The surface energy, electron affinity and mean nearest-neighbour distance given here for 10 films that contain cadmium came from PBE calculations run in VASP 6.6.1.

| crystal | crystal structure | film | surface energy (J/m²) | electron affinity (eV) | mean nearest-neighbour distance (Å) |
|---|---|---|---|---|---|
| CdS(110) | zinc blende | 10.5 Å | 0.35 | 4.4 | 2.522 |
| CdHg4Te5(100) | I-4m2 | 9.4 Å | 0.13 | 4.4 | 2.814 |
| CdTe(10-10) | wurtzite | 16.2 Å | 0.18 | 4.2 | 2.828 |
| CdSnP2(11-20) | R3m | 4.2 Å | 0.36 | 4.2 | 2.476 |
| MgZnCdO3(11-20) | P3m1 | 5.0 Å | 0.86 | 4.1 | 1.951 |
| MgCd4TeS4(100) | I-4m2 | 6.4 Å | 0.35 | 4.0 | 2.527 |
| MgCdSeS(11-20) | P3m1 | 8.4 Å | 0.33 | 3.9 | 2.490 |
| Ga4CdAs4Se(11-20) | R3m | 4.1 Å | 0.37 | 3.7 | 2.439 |
| Zn2Cd3TeSe4(010) | Cm | 4.3 Å | 0.19 | 3.7 | 2.512 |
| HfCdO3(001) | C2/m | 7.1 Å | 0.81 | 3.5 | 2.048 |

At the two ends of the range of surface energy stood MgZnCdO3(11-20) with 0.86 J/m² and CdHg4Te5(100) with 0.13 J/m². In most pairs of crystals, the one with the larger mean nearest-neighbour distance had the lower surface energy. An example that did not follow was MgCd4TeS4(100) against Zn2Cd3TeSe4(010). The mean nearest-neighbour distance was 2.527 Å for MgCd4TeS4(100) and 2.512 Å for Zn2Cd3TeSe4(010), yet the surface energy of MgCd4TeS4(100) (0.35 J/m²) was higher than that of Zn2Cd3TeSe4(010) (0.19 J/m²).